**Minimum direct gaps in crystals of space group Pm-3m**

We calculated the minimum direct gaps of 7 crystals of space group Pm-3m. The method was HSE03. The program was VASP 6.6.1. The results are collected in the table below. The crystal structures were relaxed before these calculations. This was done with another method, PBEsol. The mean atomic mass is not a calculated result. It follows directly from the chemical formula.

<table>
<tr><th>crystal</th><th>minimum direct gap (eV)</th><th>mean atomic mass (u)</th></tr>
<tr><td>Sr3SbCl3</td><td>2.152</td><td>70.1</td></tr>
<tr><td>Sr3PCl3</td><td>2.134</td><td>57.2</td></tr>
<tr><td>Sr3AsCl3</td><td>2.130</td><td>63.4</td></tr>
<tr><td>Sr3NCl3</td><td>1.784</td><td>54.7</td></tr>
<tr><td>Ca3SbN</td><td>0.924</td><td>51.2</td></tr>
<tr><td>Sr3SbN</td><td>0.739</td><td>79.7</td></tr>
<tr><td>Ca3PbO</td><td>0.236</td><td>68.7</td></tr>
</table>

The minimum direct gap is largest for Sr3SbCl3. Its value is 2.152 eV. The minimum direct gap is smallest for Ca3PbO. Its value is 0.236 eV. The minimum direct gap and the mean atomic mass do not follow each other in any clear way. Knowing one does not tell you the other in this table.